The table below lists the work function and mean nearest-neighbour distance of 9 films with (001) faces. I calculated all values with PBEsol in GPAW.

| crystal | crystal structure | film | work function (eV) | mean nearest-neighbour distance (Å) |
|---|---|---|---|---|
| In(001) | – | 7 Å, In at the surface | 4.2 | 3.185 |
| CsSi(001) | Cmcm | 11.7 Å | 1.7 | 2.897 |
| Mo(001) | bcc | 7.8 Å | 4.1 | 2.636 |
| ScSe(001) | rock salt | 8.1 Å | 3.0 | 2.608 |
| Al2Ru(001) | Fddd | 8.8 Å | 4.6 | 2.559 |
| W3Si5Ge(001) | C2 | 13.3 Å | 4.4 | 2.501 |
| CoAs2(001) | P2_1/c | 5.3 Å | 4.6 | 2.245 |
| NbCrC2(001) | – | 9 Å, Cr at the surface | 4.7 | 2.043 |
| Co2MoB4(001) | Immm | 18.5 Å | 5.1 | 1.925 |

Crystals with a larger work function mostly turn out to have a smaller mean nearest-neighbour distance. In(001) and ScSe(001) break the pattern. With 4.2 eV, In(001) has the larger work function (against 3.0 eV for ScSe(001)), while its mean nearest-neighbour distance of 3.185 Å is larger than the 2.608 Å of ScSe(001). If I sort the table by work function, Co2MoB4(001) comes out on top at 5.1 eV and CsSi(001) at the bottom at 1.7 eV.